Calculations with B3LYP in VASP gave the minimum direct gaps of 8 crystals that contain boron, which are listed here. The geometries used here had been relaxed with PBEsol. No calculation is involved in the mean atomic mass, which is determined by the formula.

| crystal | structure | mean atomic mass (u) | minimum direct gap (eV) |
|---|---|---|---|
| AlBAs2 | P-4m2 | 47 | 1.87 |
| BN | zinc blende | 12 | 10.97 |
| BAs | wurtzite | 43 | 3.55 |
| InBN2 | P-4m2 | 38 | 2.47 |
| BP | wurtzite | 21 | 4.25 |
| AlB3P2N2 | R3m | 19 | 2.55 |
| AlBAs2 | R3m | 47 | 1.75 |
| BN | wurtzite | 12 | 10.46 |

The minimum direct gap ranges from 1.75 eV for AlBAs2 (R3m) to 10.97 eV for BN (zinc blende). Across the table, the mean atomic mass generally falls as the minimum direct gap rises. The tendency does not hold for BAs and InBN2. Although BAs has the larger minimum direct gap, 3.55 eV compared with 2.47 eV, its mean atomic mass of 43 u is higher than the 38 u of InBN2. Moving down the group in the series BN (wurtzite) 10.46 eV, BP 4.25 eV, BAs 3.55 eV, the minimum direct gap drops at each step. For the 3 crystals that contain aluminium, the mean minimum direct gap is 2.06 eV. For the remaining crystals it is 6.34 eV.